Computed volume per atom, bulk modulus, elastic constant C44 and density in elemental crystals

In this table you will find 14 elemental crystals. I computed their volume per atom, bulk modulus, elastic constant C44 and density with SevenNet-l3i5, running SevenNet.

```
crystal       volume per atom (Å³)  bulk modulus (GPa)  C44 (GPa)  density (g/cm³)
Re (fcc)                     15.12                 368     126.22             20.4
Sc (hcp)                     24.72                  58      37.72              3.0
Bi (Pm-3m)                   35.18                  50       5.28              9.9
Fe (fcc)                     10.66                 123     174.30              8.7
C (diamond)                   5.69                 451     478.23              3.5
Ru (fcc)                     13.98                 318     127.36             12.0
Ge (diamond)                 23.76                  60      28.71              5.1
Ti (hcp)                     17.37                 118      23.98              4.6
Pd (fcc)                     15.46                 166      80.79             11.4
Y (hcp)                      32.89                  40      15.18              4.5
Ca (fcc)                     42.28                  15      10.85              1.6
Sn (diamond)                 36.82                  27       5.97              5.4
Sr (fcc)                     54.79                  10      11.21              2.7
Ni (fcc)                     10.83                 216     123.76              9.0
```

Of the crystals in the table, C has the highest elastic constant C44 (478.23 GPa) and Bi the lowest (5.28 GPa). As a rough rule, the larger the volume per atom, the lower the elastic constant C44, with some exceptions. Compare Sr and Bi. The volume per atom is 54.79 Å³ for Sr and 35.18 Å³ for Bi, the elastic constant C44 11.21 GPa and 5.28 GPa. Here the crystal with the larger volume per atom has the higher elastic constant C44, contrary to the trend. Another exception I want to point out is Sc against Ti: Sc has the larger volume per atom (24.72 Å³ versus 17.37 Å³), but its elastic constant C44 of 37.72 GPa is higher than the 23.98 GPa of Ti.